**Calculated values: minimum direct gap and effective electron mass of crystals that contain indium**

This table covers 7 crystals that contain indium. Their minimum direct gap and effective electron mass were obtained from calculations with rSCAN in GPAW. A relaxation with PBEsol preceded these calculations and supplied the crystal structures.

```
crystal,structure,minimum direct gap (eV),electron mass (mₑ)
Al2GaInO6,R3,4.08,0.313
LiInO2,I4_1/amd,3.21,0.306
AlGaIn2O6,P-6m2,2.75,0.260
VInC2,R3m,1.37,0.697
GaInTeS,Pmn2_1,1.36,0.257
In2S3,R-3c,1.32,0.107
Ga3In2N5,C2,1.12,0.111
```

A larger minimum direct gap tends to go with a larger effective electron mass, although not in every case. One departure from the trend concerns LiInO2 and VInC2. The minimum direct gap is 3.21 eV for LiInO2 and 1.37 eV for VInC2, while the effective electron mass is 0.306 mₑ and 0.697 mₑ respectively, so the effective electron mass of LiInO2 is smaller.

A mean minimum direct gap of 3.35 eV applies to the 3 crystals that contain oxygen, while the rest average 1.29 eV. A close match in minimum direct gap between VInC2 (1.37 eV) and GaInTeS (1.36 eV) does not extend to the effective electron mass, which is 0.697 mₑ and 0.257 mₑ respectively. Such calculations leave open whether each of these crystals can be synthesized. Some of them have been described only theoretically.